The table below lists the volume per atom, density and lattice parameter c of 7 crystals of the NiAs type that contain phosphorus, calculated with PET-OMAD-S in UPET.

| crystal | volume per atom (Å³) | density (g/cm³) | c (Å) |
|---|---|---|---|
| NbP | 15.6 | 6.609 | 6.6759 |
| InP | 20.7 | 5.836 | 6.6198 |
| MoP | 14.1 | 7.485 | 6.5279 |
| VP | 12.9 | 5.287 | 6.2637 |
| GaP | 16.7 | 4.996 | 6.0913 |
| AlP | 15.9 | 3.028 | 5.7201 |
| BP | 10.1 | 3.419 | 4.9932 |

The lattice parameter c and the density tend to rise together: where the lattice parameter c is larger, the density is usually higher too. An exception: NbP has a larger lattice parameter c than MoP (6.6759 Å and 6.5279 Å), but the density of NbP, 6.609 g/cm³, is lower than that of MoP, 7.485 g/cm³. The largest lattice parameter c in the table belongs to NbP, with 6.6759 Å. The smallest belongs to BP, with 4.9932 Å.